Calculated band gaps of 9 crystals of space group Cm that contain oxygen are given below. Method: LDA. Program: Quantum ESPRESSO. All crystal structures come from a prior relaxation with PBEsol. The column of mean atomic mass follows directly from each formula.

| crystal | mean atomic mass (u) | band gap (eV) |
|---|---|---|
| NaLaZrHfO6 | 53 | 3.9 |
| ScAlO3 | 24 | 3.9 |
| BaSrZrHfO6 | 59 | 3.7 |
| Na4SiGeO6 | 24 | 3.2 |
| ZrTi3O8 | 30 | 2.2 |
| Li4Sn2S5O | 37 | 1.7 |
| NbVO5 | 32 | 1.6 |
| MgZn3O4 | 36 | 1.3 |
| KZrTiSnO6 | 39 | 0.0 |

For these crystals, band gap and mean atomic mass are not related in any evident way. Band gaps calculated with LDA are usually smaller than measured ones.